## Table of films that contain selenium with their computed electron affinity, minimum direct gap and ionisation energy

The table below lists 7 films that contain selenium with their electron affinity, minimum direct gap and ionisation energy. All of these values come from HSE06@PBE calculations run in GPAW 26.7.0. Before any of this, the structures had already been relaxed with PBE.

| crystal | crystal structure | film | electron affinity (eV) | minimum direct gap (eV) | ionisation energy (eV) |
|---|---|---|---|---|---|
| Li3LaSeC(11-20) | P3m1 | 8.1 Å | 1.8 | 1.806 | 3.601 |
| Pb2SeS(110) | P4/mmm | 12.2 Å | 3.2 | 1.613 | 4.802 |
| Pb6SeS5(10-10) | P-3m1 | 3.7 Å | 3.4 | 1.606 | 4.991 |
| Cd2TeSe(11-20) | P3m1 | 4.5 Å | 3.4 | 2.863 | 6.236 |
| MgZnSe2(11-20) | R3m | 12.4 Å | 3.6 | 2.943 | 6.590 |
| PbSeO3(001) | P2_1/m | 19.2 Å | 2.4 | 4.189 | 6.597 |
| Mg2SeS(11-20) | R3m | 4.1 Å | 3.0 | 4.311 | 7.170 |

If you look for a relation between the minimum direct gap and the electron affinity here, you won't find a clear one. The electron affinity spans from 1.8 eV for Li3LaSeC(11-20) up to 3.6 eV for MgZnSe2(11-20).